## Table of mean nearest-neighbour distance and ionisation energy for films that contain tellurium

For each of 10 films that contain tellurium, the table records the mean nearest-neighbour distance and ionisation energy as calculated with PBEsol in Quantum ESPRESSO 7.5.

```
crystal           crystal structure                    film  mean nearest-neighbour distance (Å)  ionisation energy (eV)
SrTe(110)                 rock salt                   9.4 Å                               3.2027                     4.3
Pb2TeS(11-20)                  R-3m                  10.9 Å                               2.8986                     4.5
Hg2TeSe(110)                      –  9 Å, Te at the surface                               2.6336                     4.8
BaTe(110)                 rock salt                  19.7 Å                               3.4106                     4.0
Cd5TeSe2S2(100)               I-4m2                   8.6 Å                               2.5500                     5.4
Cd4HgTe5(100)                  Imm2                   9.2 Å                               2.7716                     5.2
Pb4TeSe3(100)                  C2/m                   7.1 Å                               2.8593                     5.2
Zn2Cd2TeSe3(010)                 Cm                  10.5 Å                               2.4948                     5.5
ZnTe(10-10)                wurtzite                   7.4 Å                               2.5654                     5.2
PbTe(001)                 rock salt                  19.3 Å                               3.1010                     4.6
```

- At one end of the range stands Zn2Cd2TeSe3(010), with an ionisation energy of 5.5 eV. At the other stands BaTe(110), with 4.0 eV.
- There is a general tendency for the ionisation energy to be lower in crystals with a larger mean nearest-neighbour distance.
- The tendency does not hold for Pb4TeSe3(100) and Hg2TeSe(110). With a mean nearest-neighbour distance of 2.8593 Å, Pb4TeSe3(100) exceeds Hg2TeSe(110) (2.6336 Å), while its ionisation energy of 5.2 eV is higher than the 4.8 eV of Hg2TeSe(110).
- Averaged over the 3 crystals that contain cadmium, the ionisation energy is 5.4 eV. The remaining crystals average 4.7 eV.